VASP calculations with SG4 give the density of states near the Fermi level, substitution energy and change in volume per atom of the 6 point defects in crystals that contain silicon listed here.

| crystal | crystal structure | defect | DOS within 0.4 eV of the Fermi level (states/eV per atom) | substitution energy (eV) | change in volume (%) |
|---|---|---|---|---|---|
| WSi2 | I4/mmm | Ce-doped, cell of 27 atoms | 0.35 | 3.72 | 4.66 |
| FeSi | CsCl type | Sn-doped, cell of 32 atoms | 0.54 | 3.00 | 2.91 |
| Si7Ge | R-3m | Sb-doped, cell of 32 atoms | 0.45 | 0.36 | 2.29 |
| Nb3Si | Pm-3n | Hf-doped, cell of 32 atoms | 1.06 | 0.36 | 0.67 |
| ZrNi2Si2 | I4/mmm | Hf-doped, cell of 25 atoms | 0.60 | 0.32 | −0.26 |
| NiSi | P2_13 | C-doped, cell of 32 atoms | 0.34 | 3.99 | −1.65 |

Hf-doped Nb3Si has the highest density of states near the Fermi level (1.06 states/eV per atom), C-doped NiSi the lowest (0.34 states/eV per atom). A higher density of states near the Fermi level tends to go with a lower substitution energy. One departure: Sn-doped FeSi exceeds Sb-doped Si7Ge in density of states near the Fermi level (0.54 states/eV per atom against 0.45 states/eV per atom), while its substitution energy of 3.00 eV is higher than the 0.36 eV of Sb-doped Si7Ge.

Only neutral defects are considered, with atoms exchanged with the pure elements.